**Mean nearest-neighbour distance, electron affinity and band gap of films with (010) faces**

The following table gives the mean nearest-neighbour distance, electron affinity and band gap for 8 films with (010) faces. Every entry is the result of an r2SCAN calculation performed with the unnamed code.

```
crystal           crystal structure    film  mean nearest-neighbour distance (Å)  electron affinity (eV)  band gap (eV)
Ga2InAsP2(010)                 Imm2   6.0 Å                               2.4043                     5.0            0.2
Lu2Se3(010)                    Immm   5.5 Å                               2.7014                     3.7            2.3
NaCdSb(010)                    Pnma   7.1 Å                               2.9553                     3.5            0.7
Mg2Zn2CdTe5(010)               Imm2   4.4 Å                               2.6532                     3.2            2.6
LaInCu2O4(010)                 C2/m   7.3 Å                               1.9040                     2.5            1.7
Sc4AlGaN6(010)                 C2/m  13.8 Å                               2.1020                     2.4            1.0
Mg2ZnO3(010)                   Immm   8.6 Å                               2.0960                     2.0            3.1
Y2Hf2O7(010)                   C2/m   4.7 Å                               1.9979                     1.6            3.7
```

Looking down the table, I see that the crystals with a larger electron affinity mostly show a smaller band gap. A counterexample: Lu2Se3(010) (electron affinity 3.7 eV, band gap 2.3 eV) and Sc4AlGaN6(010) (electron affinity 2.4 eV, band gap 1.0 eV). The electron affinity of Lu2Se3(010) is larger, yet its band gap is larger. Of the crystals in the table, Y2Hf2O7(010) has the largest band gap, 3.7 eV, and Ga2InAsP2(010) the smallest, 0.2 eV. If I take only the 3 crystals that contain oxygen, the mean band gap comes to 2.8 eV. The remaining crystals give a mean of 1.4 eV.